# Crystals that contain nitrogen: transverse speed of sound, density, elastic constant C13 and minimum optical phonon frequency

The transverse speed of sound, density, elastic constant C13 and minimum optical phonon frequency given here for 10 crystals that contain nitrogen are calculated values (PET-OMAD-S, UPET).

```
crystal	transverse speed of sound (km/s)	density (g/cm³)	C13 (GPa)	min. optical phonon at Γ (cm⁻¹)
Al2Ga4P3N3 (P3m1)	3.592	4.29	69	50.4
Al3P2N (P3m1)	4.124	2.58	62	86.3
Zr3HfN4 (P-6m2)	4.022	9.07	115	103.9
Zr2HfCN2 (P3m1)	3.992	9.28	154	123.9
ZrHfTiN3 (P3m1)	3.935	9.18	185	126.3
Zr2HfCN2 (I4/mmm)	3.983	9.29	98	150.0
B3AsPN (P3m1)	5.242	4.07	75	153.9
ZrTiVN3 (I4mm)	4.604	6.42	110	157.1
YSc2N3 (I4/mmm)	5.410	4.98	80	166.8
ZrTi2CN2 (I4/mmm)	5.145	5.98	100	199.2
```

Among the listed crystals, the transverse speed of sound is highest for YSc2N3 (5.410 km/s) and lowest for Al2Ga4P3N3 (3.592 km/s). A higher transverse speed of sound is mostly accompanied by a higher minimum optical phonon frequency in this table. Al3P2N and ZrHfTiN3 do not follow this trend. Al3P2N has the higher transverse speed of sound (4.124 km/s against 3.935 km/s), but its minimum optical phonon frequency is lower (86.3 cm⁻¹ against 126.3 cm⁻¹). Grouping the table by whether the crystals contain hafnium gives a mean transverse speed of sound of 3.983 km/s for those 4 crystals and 4.686 km/s for the others.